Maximum gap near the Fermi level and distance to the site's neighbours of point defects in crystals that contain indium

This table holds the maximum gap near the Fermi level and distance to the site's neighbours that I calculated for 14 point defects in crystals that contain indium. The calculations were done with PBE in VASP.

```
crystal     crystal structure                                                               defect  max. gap near the Fermi level (eV)  mean distance to neighbours (Å)
GaInN2                 Pmn2_1                                                              6.25% S                                 0.2                            2.420
GaInAsP                   R3m                                                               25% Zn                                 0.3                            2.429
AlIn2As2P                  Cm                                                             16.7% Si                                 0.4                            2.540
GaInP2                    R3m   Sn-doped, −1% biaxial strain in the (0001) plane, cell of 32 atoms                                 0.5                            2.556
In2O3                    R-3c                                                             12.5% Ge                                 0.6                            2.012
InS                      Pnnm                                                             6.25% As                                 0.8                            2.690
Sc5In3N8                   Cm                                           Cd-doped, cell of 32 atoms                                 1.1                            2.400
InAlN2                 Pmc2_1  Ge-doped, +0.8% biaxial strain in the (001) plane, cell of 32 atoms                                 1.2                            1.953
Al2InN3                Cmc2_1                                           Cd-doped, cell of 24 atoms                                 1.3                            2.230
Al2Ga3InN6                 Cm                                                             16.7% Ge                                 1.5                            1.943
Al4GaInN6                  Cm                                                              8.33% S                                 1.6                            2.324
Al5Ga2InN8              P-42m                                           Hg-doped, cell of 32 atoms                                 1.6                            2.219
Al3In2N5                 R-3m                                           Ti-doped, cell of 40 atoms                                 1.8                            2.229
GaInO3                    R32                                                              16.7% H                                 2.3                            1.885
```

The largest value of maximum gap near the Fermi level in this set, 2.3 eV, is that of GaInO3 with 16.7% H. The smallest, 0.2 eV, is that of GaInN2 with 6.25% S. Crystals with a larger maximum gap near the Fermi level mostly have a smaller distance to the site's neighbours.

This does not hold for InS with 6.25% As and GaInN2 with 6.25% S. Although InS with 6.25% As has the larger maximum gap near the Fermi level (0.8 eV against 0.2 eV), its distance to the site's neighbours of 2.690 Å is larger than that of GaInN2 with 6.25% S, 2.420 Å. The 3 crystals that contain phosphorus have a mean maximum gap near the Fermi level of 0.4 eV. The others have a mean of 1.3 eV.